# Calculated lattice parameter a, elastic constant C13 and elastic constant C12 for crystals of space group I-42d that contain tellurium

UPET 0.3.1 calculations with PET-OMat-S gave the lattice parameter a, elastic constant C13 and elastic constant C12 of the 9 crystals of space group I-42d that contain tellurium set out in the table.

| crystal | a (Å) | C13 (GPa) | C12 (GPa) |
|---|---|---|---|
| LiInTe2 | 6.547 | 20 | 17.72 |
| Lu2GeTe | 6.527 | 36 | 37.45 |
| In2GeTe | 6.466 | 26 | 27.22 |
| GaAgTe2 | 6.426 | 33 | 34.24 |
| LiGaTe2 | 6.403 | 21 | 18.69 |
| LiAlTe2 | 6.400 | 24 | 19.31 |
| Sc2GeTe | 6.294 | 41 | 41.77 |
| AlCuTe2 | 6.091 | 42 | 40.87 |
| Zn2TeSe | 5.965 | 38 | 37.66 |

- Elastic constant C13 and lattice parameter a broadly run against each other here: a higher elastic constant C13 usually comes with a smaller lattice parameter a.
- Compare Lu2GeTe and LiGaTe2. Although Lu2GeTe has the higher elastic constant C13 (36 GPa, with 21 GPa for LiGaTe2), its lattice parameter a is larger, at 6.527 Å against 6.403 Å.
- The largest lattice parameter a in the table belongs to LiInTe2 (6.547 Å), and the smallest to Zn2TeSe (5.965 Å).
- With just one element replaced by the next in its group, the lattice parameter a goes up step by step: LiAlTe2 6.400 Å, LiGaTe2 6.403 Å, LiInTe2 6.547 Å.